Using CP2K with LDA, the electron affinity and band gap of 16 films that contain sodium were calculated, and they are listed in the following table. All structures used here had first been relaxed with PBEsol.

\begin{tabular}{lrrrr}
\hline
crystal & crystal structure & film & electron affinity (eV) & band gap (eV) \\
\hline
NaSbTe2(11-20) & R-3m & 10.9 Å & 4.302 & 0.482 \\
K3Na2Cl5(010) & Immm & 9.1 Å & 1.742 & 4.776 \\
NaLaCd4P4(100) & P2/m & 21.0 Å & 3.805 & 0.726 \\
NaSnN(11-20) & P6\_3mc & 5.0 Å & 3.517 & 0.362 \\
NaAgCl2(110) & P4/mmm & 5.5 Å & 4.112 & 1.477 \\
NaBiTe2(11-20) & R3m & 5.2 Å & 4.538 & 0.954 \\
NaTlGeF6(110) & F-43m & 11.7 Å & 2.784 & 5.073 \\
NaSc2AgO4(010) & C2/m & 4.8 Å & 2.671 & 1.501 \\
NaC(110) & I4\_1/acd & 11.9 Å & 1.951 & 3.182 \\
NaBS2(010) & P2\_1/c & 8.2 Å & 3.074 & 2.038 \\
Na3PS4(001) & I-43m & 17.3 Å & 3.656 & 2.129 \\
Na3AsS4(001) & I-43m & 14.0 Å & 4.454 & 1.493 \\
NaScSi2O6(001) & C2/c & 5.1 Å & 3.596 & 2.582 \\
Na3VO4(100) & I-42m & 12.5 Å & 3.296 & 2.200 \\
NaN3(100) & C2/m & 14.8 Å & 1.757 & 4.014 \\
Na6BiSb(11-20) & P-6m2 & 10.7 Å & 3.416 & 0.286 \\
\hline
\end{tabular}

Crystals with a larger electron affinity mostly have a smaller band gap. Na3AsS4(001) goes against this tendency: its electron affinity is larger than that of Na6BiSb(11-20) (4.454 eV against 3.416 eV), yet its band gap is larger (1.493 eV against 0.286 eV). The electron affinity ranges from 1.742 eV for K3Na2Cl5(010) to 4.538 eV for NaBiTe2(11-20).